Computed distance to the site's neighbours, maximum atomic spin moment and density of states near the Fermi level of point defects in crystals that contain nickel

Calculations with r2SCAN in the unnamed plane-wave code provided the distance to the site's neighbours, maximum atomic spin moment and density of states near the Fermi level of the 10 point defects in crystals that contain nickel collected in the following table.

```
crystal    crystal structure                      defect  mean distance to neighbours (Å)  max. spin moment of an atom (μB)  DOS within 0.4 eV of the Fermi level (states/eV per atom)
MnFe2NiB2               Fmm2  Li-doped, cell of 36 atoms                             2.52                               2.9                                                      0.464
Ni                       fcc   C-doped, cell of 27 atoms                             2.53                               0.8                                                      1.132
NiGe                    Pnma                      25% Fe                             2.56                               1.6                                                      0.349
LaNiO3                  R-3c   Y-doped, cell of 40 atoms                             2.53                               1.0                                                      0.116
AlNi3             Cu3Au type  Cu-doped, cell of 32 atoms                             2.51                               0.4                                                      0.615
MnFeNi5Pt               Pmm2  Au-doped, cell of 32 atoms                             2.65                               3.7                                                      0.505
Sc5Co4Ni              P4/mmm  Fe-doped, cell of 40 atoms                             2.74                               2.2                                                      0.499
FeNi3             Cu3Au type  Ge-doped, cell of 32 atoms                             2.52                               3.2                                                      0.671
NiMoP2              P6_3/mmc  Mn-doped, cell of 32 atoms                             2.49                               2.6                                                      0.320
Co2NiSi6               P-3m1                      25% Mn                             2.38                               1.9                                                      0.246
```

Among the crystals in the table, Fe-doped Sc5Co4Ni has the largest distance to the site's neighbours, at 2.74 Å, and Co2NiSi6 with 25% Mn has the smallest distance to the site's neighbours, at 2.38 Å. No evident connection between the density of states near the Fermi level and the distance to the site's neighbours can be discerned in these data.